**Ionisation energy and band gap for a set of films that contain silver**

The table lists ionisation energy and band gap for 7 films that contain silver. All values were calculated with LDA in SIESTA.

```
crystal	crystal structure	film	ionisation energy (eV)	band gap (eV)
Na3Ag2Cl5(001)	–	14 Å, Ag at the surface	5.989	1.8
AgCl(001)	–	8 Å, Ag at the surface	5.532	1.1
Ag2O(111)	Pn-3m	8.0 Å	5.379	0.6
AgBr(110)	–	14 Å, Ag at the surface	5.265	0.6
Li3Ag2F5(001)	–	10 Å, Ag at the surface	4.956	0.2
Na2AgCl3(001)	–	8 Å, Na at the surface	4.513	2.2
Rb2Ag5Br7(110)	–	14 Å, Rb at the surface	1.946	1.3
```

Across these crystals, knowing the band gap says little about the ionisation energy.